For 16 crystals with the Heusler structure, the density, lattice parameter a and maximum zone-centre phonon frequency without LO shift shown below come from calculations with MACE-MPA-0, run in MACE.

| crystal | density (g/cm³) | a (Å) | max. phonon at Γ, no LO shift (cm⁻¹) |
|---|---|---|---|
| AlCo2W | 10.89 | 5.852 | 317 |
| FeRu2Si | 9.17 | 5.918 | 293 |
| FeCo2Si | 7.57 | 5.615 | 290 |
| FeNi2Si | 7.30 | 5.679 | 258 |
| Ta2CoMo | 13.81 | 6.288 | 230 |
| TiTaMo2 | 10.58 | 6.417 | 220 |
| Mg2AuAs | 7.00 | 6.725 | 203 |
| Lu2MgGa | 7.96 | 7.183 | 199 |
| GaNi2Ru | 9.50 | 5.863 | 186 |
| Ni2PdSn | 10.08 | 6.088 | 182 |
| Ca2AuAs | 6.07 | 7.275 | 167 |
| Ni2AuSb | 11.98 | 6.230 | 138 |
| Sr2AuAs | 6.56 | 7.680 | 120 |
| YTlAu2 | 12.70 | 7.110 | 110 |
| HfAu2Sn | 14.05 | 6.887 | 108 |
| CuSnSb2 | 7.41 | 7.254 | 93 |

As for density and lattice parameter a, the table gives no sign that one tracks the other. FeNi2Si and CuSnSb2 have nearly the same density, 7.30 g/cm³ and 7.41 g/cm³, but clearly different lattice parameters a: 5.679 Å and 7.254 Å.